The following table gathers calculated values of the work function and mean nearest-neighbour distance for 8 films with (10-10) faces that contain tellurium. All of them come from PBEsol calculations carried out in VASP 6.6.1.

```
crystal          crystal structure                     film  work function (eV)  mean nearest-neighbour distance (Å)
LiSbTe2(10-10)               P-3m1                    3.7 Å                5.08                               2.9195
Ni4Te3Se(10-10)                  –  14 Å, Se at the surface                5.07                               2.5531
PdTe2(10-10)                     –  10 Å, Te at the surface                4.85                               2.6387
NiTe2(10-10)             CdI2 type                    9.9 Å                4.76                               2.5015
ZnCoTe2(10-10)               P-3m1                   14.5 Å                4.73                               2.5839
RhTe2(10-10)             CdI2 type                   13.5 Å                4.73                               2.5859
PtTe(10-10)              NiAs type                    3.7 Å                4.63                               2.7217
NiTe(10-10)              NiAs type                    3.4 Å                4.39                               2.5601
```

In this set, no crystal exceeds LiSbTe2(10-10) in work function (5.08 eV), and none falls below NiTe(10-10) (4.39 eV). Knowing the work function of a crystal here tells us little about its mean nearest-neighbour distance, since the two do not appear to be related in any clear way.